The numbers below are calculated, not measured. They give elastic constant C44, effective hole mass and elastic constant C33 for 12 crystals of four elements, from PBE runs in the unnamed plane-wave code.

| crystal | structure | C44 (GPa) | hole mass (mₑ) | C33 (GPa) |
|---|---|---|---|---|
| Zr2GeSnO8 | I-42m | 33.2 | 2.21 | 262.8 |
| LuAl2GaO6 | R3 | 81.9 | 1.80 | 280.1 |
| Li2NbVO6 | R-3 | 103.5 | 1.78 | 276.8 |
| AlGaWO6 | P-42_1m | 109.7 | 1.74 | 440.7 |
| Zr2SiGeO8 | I-4 | 67.5 | 1.59 | 282.7 |
| Lu2Si3N4O3 | P-42_1m | 71.7 | 1.57 | 279.5 |
| ScGaAu2S4 | P-3m1 | 9.5 | 0.67 | 260.4 |
| Y2ScAlN4 | I4/mmm | 138.5 | 0.36 | 342.2 |
| MgCd2Se2S | I-4m2 | 23.0 | 0.32 | 59.0 |
| Y2ScInN4 | I4/mmm | 122.2 | 0.26 | 280.8 |
| CdSnPb4Te6 | P-3m1 | 17.1 | 0.18 | 59.0 |
| AlGa2As2P | P3m1 | 38.2 | 0.13 | 141.1 |

Elastic constant C33 and elastic constant C44 tend to go together. Where the elastic constant C33 is higher, the elastic constant C44 is usually higher too. Zr2SiGeO8 and Li2NbVO6 go against this. Zr2SiGeO8 has the higher elastic constant C33 of the two (282.7 GPa against 276.8 GPa), but its elastic constant C44 is lower: 67.5 GPa against 103.5 GPa. Likewise for ScGaAu2S4 and MgCd2Se2S. For ScGaAu2S4 the elastic constant C33 is 260.4 GPa, for MgCd2Se2S it is 59.0 GPa. So ScGaAu2S4 has the higher elastic constant C33. But the elastic constant C44 of ScGaAu2S4 (9.5 GPa) is lower than that of MgCd2Se2S (23.0 GPa). Zr2SiGeO8 and Y2ScInN4 have nearly the same elastic constant C33, 282.7 GPa and 280.8 GPa. Their elastic constants C44 differ clearly: 67.5 GPa against 122.2 GPa. The 3 crystals that contain nitrogen have a mean elastic constant C44 of 110.8 GPa. The others average 53.7 GPa.